# Shear modulus, bulk modulus and minimum optical phonon frequency, crystals that contain ruthenium

Shear modulus, bulk modulus and minimum optical phonon frequency were calculated for 8 crystals that contain ruthenium with PET-OMat-S in UPET and are collected below.

```
crystal             shear modulus (GPa)  bulk modulus (GPa)  min. optical phonon at Γ (cm⁻¹)
Zr3Ru2WSi3 (Amm2)                 90.17                 183                              126
Ni2CuRu2 (C2/m)                   98.21                 204                              140
Ni3Ru5 (Pmm2)                    119.55                 256                               96
Fe2Ni3Ru3 (Pmmm)                  99.36                 212                              124
Ni3RuN (C2/m)                     60.51                 209                               76
MnCo2RuPb2 (P-3m1)                40.09                 128                               89
NiPd2RuSi4 (Pm)                   74.88                 164                              112
Pd3Pt2RuSi3 (Pm)                  60.93                 171                               52
```

Range of bulk modulus: from 128 GPa for MnCo2RuPb2 to 256 GPa for Ni3Ru5. Crystals with a higher shear modulus mostly have a higher bulk modulus as well.

Exception: Zr3Ru2WSi3 has the higher shear modulus (90.17 GPa vs 60.51 GPa for Ni3RuN), but its bulk modulus is lower (183 GPa vs 209 GPa). Averaged over the 5 crystals that contain nickel, the bulk modulus is 209 GPa. Over the rest it is 161 GPa.